## Results for crystals that contain titanium: mean nearest-neighbour distance and formation energy

The following table presents the mean nearest-neighbour distance and formation energy of 8 crystals that contain titanium, as calculated with PET-OMat-S using UPET.

| crystal | mean nearest-neighbour distance (Å) | formation energy (eV/atom) |
|---|---|---|
| SrTi2Si2 (P4mm) | 2.615 | -0.180 |
| Ti5NiGeSn (Amm2) | 2.644 | -0.322 |
| TiAl (C2/m) | 2.738 | -0.360 |
| Ti4Al7Co (Pmmm) | 2.712 | -0.412 |
| TiMoSi4 (F222) | 2.513 | -0.526 |
| Ti2TaNiPd2Ge3 (Amm2) | 2.502 | -0.556 |
| ZrTiCoSi2 (I-4m2) | 2.480 | -0.656 |
| TiMo2N3 (P-3m1) | 2.157 | -0.834 |

The mean nearest-neighbour distance and the formation energy vary largely in the same direction: a larger mean nearest-neighbour distance usually coincides with a higher formation energy. One deviation concerns TiAl and SrTi2Si2. The mean nearest-neighbour distance is larger for TiAl, at 2.738 Å against 2.615 Å, but the formation energy of TiAl, -0.360 eV/atom, is lower than that of SrTi2Si2, -0.180 eV/atom. Of all the entries, SrTi2Si2 shows the highest formation energy (-0.180 eV/atom), while TiMo2N3 shows the lowest formation energy (-0.834 eV/atom).